### Density, mean nearest-neighbour distance and formation energy: values for crystals of space group P3m1

Calculations with PET-OMat-S in UPET supplied the density, mean nearest-neighbour distance and formation energy shown below for 14 crystals of space group P3m1.

| crystal | density (g/cm³) | mean nearest-neighbour distance (Å) | formation energy (eV/atom) |
|---|---|---|---|
| AlB2PN2 | 3.10 | 1.66 | -0.6318 |
| Sc3BN4 | 3.29 | 1.91 | -1.1742 |
| Li4Se3S | 3.30 | 2.54 | -0.9073 |
| NaAsTeSe | 3.64 | 2.68 | -0.2460 |
| YAlBN3 | 4.06 | 1.80 | -0.7423 |
| Zn8Se3S5 | 4.45 | 2.38 | -0.7672 |
| InB2AsP2 | 4.59 | 2.11 | 0.1087 |
| MnCdTe2 | 5.14 | 2.77 | -0.2841 |
| CdSnPbS3 | 6.11 | 2.85 | -0.4830 |
| Ni2Pd2Te2SeS | 7.93 | 2.58 | -0.2266 |
| HgSiN2 | 8.36 | 1.87 | 0.2139 |
| Co5CuAg6 | 9.56 | 2.62 | 0.2713 |
| W3MoN4 | 12.27 | 2.01 | -0.1936 |
| Au7SiGe | 15.21 | 2.72 | 0.0763 |

- A higher formation energy generally goes with a higher density in this table, with some exceptions.
- Compared with Ni2Pd2Te2SeS, InB2AsP2 has the higher formation energy (0.1087 eV/atom against -0.2266 eV/atom) and yet the lower density (4.59 g/cm³ against 7.93 g/cm³).
- At one end of the range stands Co5CuAg6, with a formation energy of 0.2713 eV/atom. At the other stands Sc3BN4, with -1.1742 eV/atom.